### Calculated values: ionisation energy and electron affinity of films with (100) faces

The table lists the calculated ionisation energy and electron affinity of 19 films with (100) faces, obtained with rev-vdW-DF2 in CP2K. The calculations use structures previously relaxed with PBEsol.

| crystal | crystal structure | film | ionisation energy (eV) | electron affinity (eV) |
|---|---|---|---|---|
| ZnSb2O6(100) | P4_2/mnm | 7.0 Å | 8.426 | 6.900 |
| MgScSe2I(100) | I-4m2 | 6.4 Å | 5.054 | 4.967 |
| GaInS2(100) | Pmn2_1 | 5.7 Å | 5.557 | 4.731 |
| Si3Ge2C(100) | I-4m2 | 3.6 Å | 4.504 | 4.363 |
| Cd5TeSe2S2(100) | Imm2 | 8.6 Å | 5.816 | 4.325 |
| ZnCd2SeS2(100) | I-4m2 | 8.1 Å | 5.820 | 4.314 |
| Cu2GeTe3(100) | Imm2 | 4.3 Å | 4.559 | 4.085 |
| Ti2SeS(100) | Imm2 | 6.6 Å | 4.067 | 4.007 |
| In5As4P(100) | I-4 | 19.1 Å | 4.522 | 3.969 |
| Sc3In2N5(100) | C2/m | 14.0 Å | 4.086 | 3.921 |
| LiBiTeSe(100) | Pmn2_1 | 4.4 Å | 5.002 | 3.749 |
| BaCu2S2(100) | I4/mmm | 5.8 Å | 3.710 | 3.683 |
| LiMgAs(100) | P4/nmm | 7.9 Å | 3.701 | 3.669 |
| BaCu2PbO3(100) | – | 13 Å, Pb at the surface | 4.612 | 3.563 |
| PbBrF(100) | P4/nmm | 6.2 Å | 5.934 | 3.373 |
| BaCaCu2O3(100) | – | 13 Å, Ca at the surface | 4.332 | 2.751 |
| ZrHfO4(100) | Pmmn | 5.4 Å | 4.961 | 2.494 |
| HfO2(100) | P4_2/nmc | 8.9 Å | 5.384 | 2.118 |
| CsCSN(100) | Pnma | 11.9 Å | 5.447 | 1.615 |

The ionisation energy ranges from 3.701 eV for LiMgAs(100) to 8.426 eV for ZnSb2O6(100). For these crystals, ionisation energy and electron affinity are not clearly related. The mean ionisation energy is 4.218 eV for the 3 crystals that contain barium and 5.178 eV for the others.